# Calculated distance to the site's neighbours and change in volume per atom of cadmium-doped crystals

Calculations with LDA in the unnamed code give the distance to the site's neighbours and change in volume per atom of the 13 cadmium-doped crystals shown in the table.

```
crystal     crystal structure                      defect  mean distance to neighbours (Å)  change in volume (%)
Li2SiO3                Cmc2_1  Cd-doped, cell of 36 atoms                           2.3020                 5.419
LaYAl2O6                  R32  Cd-doped, cell of 40 atoms                           2.1177                 4.081
ScAlGaInO6                 R3  Cd-doped, cell of 40 atoms                           2.1788                 3.010
InGaZnO4                  R3m  Cd-doped, cell of 28 atoms                           2.1055                 2.723
Al2GaP3                  P3m1  Cd-doped, cell of 24 atoms                           2.4762                 1.491
ZnHg2Te3                 Imm2  Cd-doped, cell of 30 atoms                           2.7685                 1.349
GaIn3SbP3                 R3m  Cd-doped, cell of 32 atoms                           2.5696                 0.957
Mg2TaPt3               P4/mmm  Cd-doped, cell of 24 atoms                           2.8058                 0.858
Y2Ga8Co                  Cmmm  Cd-doped, cell of 33 atoms                           2.9492                 0.758
Al2AsP                   P3m1  Cd-doped, cell of 48 atoms                           2.5044                 0.679
GaInSbAs                  R3m  Cd-doped, cell of 28 atoms                           2.6732                 0.205
GaInAs2                  P3m1  Cd-doped, cell of 32 atoms                           2.5422                -0.563
Na2Au                  I4/mcm  Cd-doped, cell of 24 atoms                           3.3599                -1.723
```

- The largest change in volume per atom, 5.419 %, belongs to Cd-doped Li2SiO3, the smallest, -1.723 %, to Cd-doped Na2Au.
- A larger change in volume per atom tends to go with a smaller distance to the site's neighbours.
- Although the change in volume per atom of Cd-doped ZnHg2Te3 is larger than that of Cd-doped Al2AsP (1.349 % against 0.679 %), its distance to the site's neighbours is larger (2.7685 Å against 2.5044 Å).
- The tendency likewise fails for Cd-doped Mg2TaPt3 and Cd-doped GaInAs2, since Cd-doped Mg2TaPt3 combines the larger change in volume per atom, 0.858 % against -0.563 %, with a larger distance to the site's neighbours, 2.8058 Å against 2.5422 Å.
- The mean change in volume per atom is 3.808 % for the 4 crystals that contain oxygen and 0.446 % for the remainder.